For 7 crystals of space group R32 that contain oxygen, the minimum optical phonon frequency, density and lattice parameter a were calculated with CHGNet 0.3.0 in the chgnet package and collected in the table below. Mean atomic masses were taken from the composition given by each formula and were not part of the calculated results.

\begin{tabular}{lrrrr}
\hline
crystal & min. optical phonon at Γ (cm⁻¹) & density (g/cm³) & a (Å) & mean atomic mass (u) \\
\hline
LaAl2SbO6 & -179 & 6.17 & 5.42 & 41.1 \\
SrZrFe2O6 & -266 & 5.42 & 5.56 & 38.7 \\
LaTi2BiO6 & -61 & 7.19 & 5.62 & 54.0 \\
LaRu2SbO6 & -111 & 7.50 & 5.73 & 55.9 \\
LaSc2SbO6 & -239 & 5.60 & 5.77 & 44.7 \\
LaRu2BiO6 & -396 & 8.48 & 5.79 & 64.6 \\
LaSc2BiO6 & -165 & 6.61 & 5.80 & 53.4 \\
\hline
\end{tabular}

The density and the minimum optical phonon frequency showed no evident connection among these crystals. No crystal in the table exceeded LaTi2BiO6 in minimum optical phonon frequency, which came to −61 cm⁻¹, and none fell below LaRu2BiO6, at −396 cm⁻¹. In the table of phonon frequencies, negative values stood for imaginary frequencies, which showed that the structure was not stable in this form. Whether every one of these crystals can be made was not shown by these calculations. Some of them exist only on paper.